## Comparison of crystals of four elements by volume per atom and density of states near the Fermi level

Below are 15 crystals of four elements with their volume per atom and density of states near the Fermi level, each calculated in VASP using r2SCAN.

| crystal | structure | volume per atom (Å³) | DOS within 0.2 eV of the Fermi level (states/eV per atom) |
|---|---|---|---|
| TiAlCoPt | Pmmm | 13.68 | 0.7 |
| Co5IrWMo | Amm2 | 12.05 | 0.5 |
| Co2Pd2IrSi5 | P4mm | 12.38 | 0.5 |
| InCuAu2Sn4 | P2/m | 23.35 | 0.4 |
| Al4CuPt2Ir | Cmmm | 13.80 | 0.3 |
| VW2CN2 | Amm2 | 9.81 | 0.3 |
| Zr2TiMoN4 | P2/m | 10.93 | 0.3 |
| Ta3Nb3C2N | P3 | 13.74 | 0.3 |
| Al3CuPd3Pt | P4mm | 13.97 | 0.3 |
| NbW2CN2 | P-6m2 | 10.50 | 0.3 |
| ZrHfCN | P4/mmm | 12.25 | 0.2 |
| CuGePF | P4/mmm | 14.62 | 0.1 |
| Al4AsPN2 | I-42m | 15.17 | 0.1 |
| Ba2Cu2AsP | P-6m2 | 24.24 | 0.1 |
| Na2TiWO6 | P4/mmm | 11.58 | 0.1 |

The volume per atom ranges from 9.81 Å³ for VW2CN2 to 24.24 Å³ for Ba2Cu2AsP. The density of states near the Fermi level and the volume per atom show no clear relation here. The mean volume per atom is 18.00 Å³ for the 5 crystals that contain copper and 12.21 Å³ for all others.